The following table gives net spin moment per atom and density of states near the Fermi level for 13 films with (110) faces, as calculated by FLEUR at the LDA (VWN) level. Input structures: relaxed with PBEsol.

| crystal | crystal structure | film | net moment per atom (μB) | DOS within 0.2 eV of the Fermi level (states/eV per atom) |
|---|---|---|---|---|
| CoNi(110) | P4/mmm | 3.5 Å | 1.2 | 1.690 |
| CoNiPt2(110) | Pmmm | 8.6 Å | 0.8 | 1.264 |
| FeNi2Pt(110) | Pmmm | 8.4 Å | 1.1 | 1.154 |
| FePt(110) | P4/mmm | 7.6 Å | 1.6 | 1.149 |
| FeCo3(110) | Pmmm | 8.0 Å | 1.8 | 1.144 |
| FeCu(110) | P4/mmm | 5.2 Å | 1.4 | 1.144 |
| FeRu2Pb(110) | Heusler | 11.0 Å | 0.9 | 1.117 |
| MnRh(110) | – | 8 Å, Mn at the surface | 1.9 | 1.116 |
| AlFe(110) | CsCl type | 10.1 Å | 0.6 | 1.034 |
| BeCo(110) | CsCl type | 14.5 Å | 0.2 | 1.019 |
| MnZn(110) | CsCl type | 10.4 Å | 1.5 | 0.850 |
| FeCoB(110) | Fmmm | 7.1 Å | 1.0 | 0.818 |
| MnPd(110) | CsCl type | 13.0 Å | 2.2 | 0.539 |

Of all entries, CoNi(110) has the highest density of states near the Fermi level, at 1.690 states/eV per atom, and MnPd(110) the lowest, at 0.539 states/eV per atom. Net spin moment per atom and density of states near the Fermi level show no clear relation in this table. The 3 crystals that contain nickel have a mean density of states near the Fermi level of 1.369 states/eV per atom. For the others, the mean is 0.993 states/eV per atom.